For this exercise we computed the formation energy and mean nearest-neighbour distance of 9 crystals that contain barium with PBEsol, using VASP, and collected the results in the following table. Unlike the other columns, the mean atomic mass was not calculated but simply follows from the formula of each crystal.

```
crystal     structure  formation energy (eV/atom)  mean atomic mass (u)  mean nearest-neighbour distance (Å)
BaW2O6           C2/m                      -2.438                    67                                 1.99
BaSrTe2O6          Pm                      -2.018                    58                                 2.04
Ba3NbRhO7        I4mm                      -2.491                    60                                 2.16
Ba2TaInO6       Fm-3m                      -2.807                    67                                 2.19
BaTaS3       P6_3/mmc                      -1.565                    83                                 2.66
Ba2Pd5Pt5        Cmmm                      -0.416                   149                                 2.77
BaPdAs          P-6m2                      -0.948                   106                                 2.80
Ba2ZrHfSe6      P-3m1                      -1.613                   102                                 2.83
BaSr2S3         P-3m1                      -2.148                    68                                 3.03
```

There is a general tendency in the table for the mean nearest-neighbour distance to increase as the mean atomic mass increases. You can see an exception in Ba2Pd5Pt5 and BaSr2S3: Ba2Pd5Pt5 has the higher mean atomic mass of the two, 149 u compared with 68 u, and still its mean nearest-neighbour distance (2.77 Å) is smaller than that of BaSr2S3 (3.03 Å).